## Volume per atom, bulk modulus and lattice parameter c for a set of crystals of space group P4/m

For 7 crystals of space group P4/m, the volume per atom, bulk modulus and lattice parameter c were calculated with PBE, using VASP 6.6.1, and are given below.

```
crystal,volume per atom (Å³),bulk modulus (GPa),c (Å)
Li2TaSbO6,11.537,151.7,3.94
Na2TaNbO6,12.240,135.8,3.98
Sr2HfSnO6,13.856,148.2,4.17
Na2LiSbI6,39.914,13.0,5.86
Li2TaPO6,9.710,181.5,3.85
Li2TaAsO6,10.515,163.1,3.87
Li2TaNbO6,11.574,147.2,3.94
```

Where the bulk modulus was higher, the volume per atom was usually smaller. One counterexample was Sr2HfSnO6, whose bulk modulus of 148.2 GPa was higher than that of Na2TaNbO6, at 135.8 GPa. Its volume per atom, 13.856 Å³, was nevertheless larger than the 12.240 Å³ found for Na2TaNbO6. The bulk modulus decreased at every step down the group in the series Li2TaPO6 181.5 GPa, Li2TaAsO6 163.1 GPa, Li2TaSbO6 151.7 GPa. The calculated bulk modulus was highest for Li2TaPO6 (181.5 GPa) and lowest for Na2LiSbI6 (13.0 GPa).

With PBE, volumes tend to come out slightly too large, and densities correspondingly slightly too low. Calculations of this kind did not show whether all of these crystals can be made, and some of them exist only on paper.